**Computed elastic constant C11, elastic constant C44, elastic constant C13 and volume per atom of crystals that contain hafnium**

Below are the elastic constant C11, elastic constant C44, elastic constant C13 and volume per atom of 9 crystals that contain hafnium, all calculated with PBEsol using the unnamed plane-wave code.

```
crystal	C11 (GPa)	C44 (GPa)	C13 (GPa)	volume per atom (Å³)
HfTi2N3 (P-3m1)	516	217.26	189	10.0
HfNb2WN4 (P-6m2)	606	154.75	192	10.5
Hf3AlC2 (P6_3/mmc)	357	120.97	78	15.0
Hf2TiMoN4 (I4/mmm)	620	107.67	125	10.6
BaSrHfTiO6 (P4_2/mmc)	321	100.51	92	13.1
HfTaNbRu3 (P4mm)	371	84.39	202	15.8
HfTiPb2O6 (P4/mmm)	307	82.48	107	13.1
Hf6Ta (I4/mmm)	179	70.27	107	21.0
BaHfZn2 (P4/mmm)	74	33.52	48	22.6
```

Of the crystals in the table, HfTi2N3 has the highest elastic constant C44, at 217.26 GPa, and BaHfZn2 has the lowest elastic constant C44, at 33.52 GPa. Where the volume per atom is larger, the elastic constant C44 is mostly lower. An exception to this is Hf3AlC2. Its volume per atom (15.0 Å³) is larger than that of BaSrHfTiO6 (13.1 Å³), yet its elastic constant C44 (120.97 GPa) is higher than the 100.51 GPa of BaSrHfTiO6. Averaged over the 3 crystals that contain nitrogen, the elastic constant C44 is 159.89 GPa. For the rest it is 82.02 GPa.